Calculations with PBEsol in VASP provide the maximum shift of a host atom, defect formation energy and outward shift of the neighbours of the 18 point defects in crystals that contain carbon compiled below.

| crystal | crystal structure | defect | max. shift of a host atom (Å) | defect formation energy (eV) | mean outward shift of neighbours (Å) |
|---|---|---|---|---|---|
| SiC3 | R3m | C-on-Si antisite, −0.75% biaxial strain in the (0001) plane, cell of 28 atoms | 0.201 | -0.413 | -0.19 |
| Zr2AlC | P6_3/mmc | C vacancy, cell of 31 atoms | 0.063 | 2.954 | 0.06 |
| Zr2Hf3CN4 | Cm | Hf vacancy (site 2 of 3), cell of 29 atoms | 0.147 | 4.273 | 0.11 |
| Zr5CN4 | C2/m | Zr vacancy (next to 6 N), cell of 29 atoms | 0.133 | 3.639 | 0.12 |
| Si3SnC4 | P3m1 | C vacancy (site 2 of 4), cell of 31 atoms | 0.121 | 0.108 | -0.06 |
| Si4Ge3C | R3m | Si vacancy (site 1 of 4), cell of 31 atoms | 0.346 | 1.755 | -0.32 |
| Sc6AlGaC2 | P4/mmm | Sc vacancy (site 1 of 3), cell of 29 atoms | 0.113 | 4.576 | 0.08 |
| TiNbCN | R3m | Ti-on-Nb antisite, cell of 28 atoms | 0.035 | -0.994 | -0.03 |
| SiC | wurtzite | Si vacancy, cell of 35 atoms | 0.192 | 7.440 | 0.18 |
| Zr4C3N | Pm-3m | Zr vacancy (next to 4 C and 2 N), cell of 31 atoms | 0.128 | 7.420 | 0.11 |
| Ta2NbC3 | P-3m1 | C vacancy (next to 6 Ta), cell of 23 atoms | 0.037 | 0.687 | 0.03 |
| VC | rock salt | V vacancy, cell of 31 atoms | 0.049 | 5.065 | -0.01 |
| Sc4CCl4O | – | Cl vacancy (site 1 of 2), sheet, cell of 19 atoms | 0.058 | 4.040 | 0.05 |
| CaH2CClO3 | C2/m | C vacancy, cell of 31 atoms | 1.242 | 3.158 | -0.56 |
| GeC | R3m | C vacancy (site 5 of 5), cell of 29 atoms | 0.114 | 3.220 | -0.07 |
| LaLuCO | R3m | La vacancy, cell of 27 atoms | 0.195 | 4.944 | 0.17 |
| Si3GeSnC3 | P3m1 | Si vacancy (next to 4 C), cell of 31 atoms | 0.265 | 4.198 | 0.20 |
| VGaC2 | R3m | Ga vacancy, cell of 27 atoms | 0.171 | 5.796 | 0.11 |

Among the entries, the largest outward shift of the neighbours belongs to the Si vacancy in Si3GeSnC3, at 0.20 Å, and the smallest to the C vacancy in CaH2CClO3, at -0.56 Å. Across the table, outward shift of the neighbours and defect formation energy tend to increase together: crystals with a larger outward shift of the neighbours mostly have a higher defect formation energy. The tendency does not hold for the Zr vacancy in Zr5CN4 relative to the V vacancy in VC: with 0.12 Å against -0.01 Å, the Zr vacancy in Zr5CN4 has the larger outward shift of the neighbours, but its defect formation energy of 3.639 eV is lower than that of the V vacancy in VC, 5.065 eV.